Properties of crystals that contain indium: Young's modulus, maximum zone-centre phonon frequency without LO shift and entropy at 298 K

This table collects calculated Young's modulus, maximum zone-centre phonon frequency without LO shift and entropy at 298 K for 14 crystals that contain indium. All values come from PBEsol calculations carried out in VASP 6.6.1.

```
crystal        structure  Young's modulus (GPa)  max. phonon at Γ, no LO shift (cm⁻¹)  entropy at 298 K (J/(K·mol of atoms))
Cs2InAgCl6         Fm-3m                  32.32                                 276.1                                   46.3
AgInTe2            I-42d                  38.97                                 164.9                                   47.4
AlIn2Sb3            P3m1                  59.10                                 306.6                                   40.8
Al2InAsP2          I-4m2                  99.13                                 418.3                                   27.0
In2O3               R-3c                 168.43                                 588.9                                   21.2
Lu3InC             Pm-3m                 185.05                                 380.3                                   37.1
InCuO2              R-3m                 100.63                                 655.6                                   24.3
LiInGe      half-Heusler                  87.53                                 258.4                                   33.5
InN          zinc blende                 139.97                                 451.1                                   23.0
Sc2InN3           I4/mmm                 324.15                                 571.5                                   18.6
Ga3InAs4           P-4m2                  92.47                                 262.3                                   34.7
Al2GaInP4          P-42m                 109.21                                 422.7                                   25.5
HfInAg2          Heusler                  82.32                                 140.1                                   44.7
InB2N3              P3m1                 280.41                                1209.6                                   11.3
```

Of the crystals listed, Sc2InN3 has the highest Young's modulus, at 324.15 GPa, and Cs2InAgCl6 the lowest, at 32.32 GPa. The entropy at 298 K and the Young's modulus broadly move in opposite directions: where the former is higher, the latter is usually lower. The tendency does not hold for Lu3InC and InCuO2. With an entropy at 298 K of 37.1 J/(K·mol of atoms), Lu3InC exceeds InCuO2 (24.3 J/(K·mol of atoms)), while its Young's modulus of 185.05 GPa is higher than the 100.63 GPa of InCuO2. The 3 crystals that contain nitrogen have a mean Young's modulus of 248.18 GPa, against 95.92 GPa for the others. It should be borne in mind that calculations of this sort cannot establish whether all of these crystals can be made. Some exist only on paper.